# Calculated maximum atomic spin moment, band gap and formation energy for crystals that contain tellurium

We calculated maximum atomic spin moment, band gap and formation energy for 7 crystals that contain tellurium. The method was PBE, and the program was Quantum ESPRESSO 7.5.

```
crystal	structure	max. spin moment of an atom (μB)	band gap (eV)	formation energy (eV/atom)
MnZnTe2	P-3m1	4.2	0.0	-0.12
MnTe2	Pa-3	3.5	0.0	-0.12
Mg5MnTe4Se2	Cm	4.2	1.7	-0.87
MnCoTe2	P-3m1	3.7	0.0	-0.02
MnZnTe2	R3m	4.3	0.2	-0.27
LaFeTe3	cubic perovskite	2.5	0.0	-0.42
CrTe	NiAs type	3.3	0.0	0.02
```

Of all entries, CrTe has the highest formation energy (0.02 eV/atom). Mg5MnTe4Se2 has the lowest (−0.87 eV/atom). Where the formation energy is higher, the band gap is usually smaller. One exception involves MnZnTe2 (R3m) and LaFeTe3. Of the two, MnZnTe2 (R3m) has the higher formation energy, −0.27 eV/atom to −0.42 eV/atom. Its band gap, at 0.2 eV, is larger than the 0.0 eV of LaFeTe3.